**Maximum shift of a host atom, outward shift of the neighbours and defect formation energy of point defects in crystals that contain iodine**

For 8 point defects in crystals that contain iodine, we calculated the maximum shift of a host atom, outward shift of the neighbours and defect formation energy with SevenNet-l3i5 as implemented in SevenNet.

| crystal | crystal structure | defect | max. shift of a host atom (Å) | mean outward shift of neighbours (Å) | defect formation energy (eV) |
|---|---|---|---|---|---|
| LiGaAsI | R3m | I-on-Li antisite, cell of 28 atoms | 1.016 | 0.364 | 1.949 |
| BaIBr | – | Br vacancy, sheet, cell of 35 atoms | 0.366 | 0.352 | 2.347 |
| Sr2TlAsI2 | P-6m2 | As vacancy, +0.75% biaxial strain in the (0001) plane, cell of 23 atoms | 0.742 | 0.279 | 1.385 |
| Na3I2Cl | P-3m1 | Cl vacancy, cell of 23 atoms | 0.235 | 0.235 | 2.831 |
| LaSc2S4I | P4/mmm | S vacancy, cell of 31 atoms | 0.327 | 0.199 | 2.215 |
| YCI | – | I vacancy, sheet, cell of 23 atoms | 0.105 | 0.097 | 1.958 |
| La2Al2I | P6_3/mmc | La vacancy, cell of 29 atoms | 0.085 | 0.021 | 1.973 |
| Sr2H3I | P-3m1 | H vacancy (12-fold site), cell of 23 atoms | 0.160 | -0.037 | 0.336 |

- There is a tendency for the maximum shift of a host atom to be larger where the outward shift of the neighbours is larger.
- A departure from this pattern appears for the Br vacancy in BaIBr and the As vacancy in Sr2TlAsI2. The outward shift of the neighbours is larger for the Br vacancy in BaIBr (0.352 Å) than for the As vacancy in Sr2TlAsI2 (0.279 Å), yet the maximum shift of a host atom is smaller for the Br vacancy in BaIBr (0.366 Å) than for the As vacancy in Sr2TlAsI2 (0.742 Å).
- Of all crystals listed, the I-on-Li antisite in LiGaAsI has the largest outward shift of the neighbours (0.364 Å), while the H vacancy in Sr2H3I has the smallest outward shift of the neighbours (-0.037 Å).